Debye temperature, formation energy and Poisson's ratio of crystals that contain silicon

This table covers 15 crystals that contain silicon. Its columns give the Debye temperature, formation energy and Poisson's ratio, computed with PBEsol using VASP 6.6.1. These numbers do not show which crystals can actually be made. A few of them exist only on paper.

```
crystal        structure  elastic Debye temperature (K)  formation energy (eV/atom)  Poisson's ratio
SiSn3              P-4m2                         241.47                        0.10            0.269
Si11Sn             P-4m2                         533.47                        0.05            0.236
Cr6InSi             Pm-3                         559.17                        0.02            0.270
ZnCdSi2As4           I-4                         324.34                       -0.12            0.275
HfSi2C3           Cmc2_1                         548.28                       -0.20            0.304
HfRuSi      half-Heusler                         251.75                       -0.42            0.398
SrSiAs2            I-42d                         243.52                       -0.61            0.319
CoSi               P2_13                         653.43                       -0.74            0.275
HfTaSi              Pnma                         361.66                       -0.74            0.269
Hf2SiN4           spinel                         588.37                       -1.42            0.255
Cd2MoSiO7             Cm                         351.31                       -1.94            0.352
SnSiO4                Pc                         256.59                       -2.13            0.110
ZrSiGeSnO8         I-4m2                         595.20                       -2.44            0.308
CaMgSi2O6            R-3                         727.23                       -2.91            0.256
Hf2SiGeO8          I-4m2                         552.91                       -3.01            0.306
```

Does the Poisson's ratio follow the Debye temperature? In this table, not in any clear way. HfRuSi has the highest Poisson's ratio here, 0.398. SnSiO4 has the lowest, 0.110. Compare HfRuSi and SnSiO4. Their Debye temperature is nearly the same, 251.75 K and 256.59 K. Their Poisson's ratio is clearly different, 0.398 and 0.110.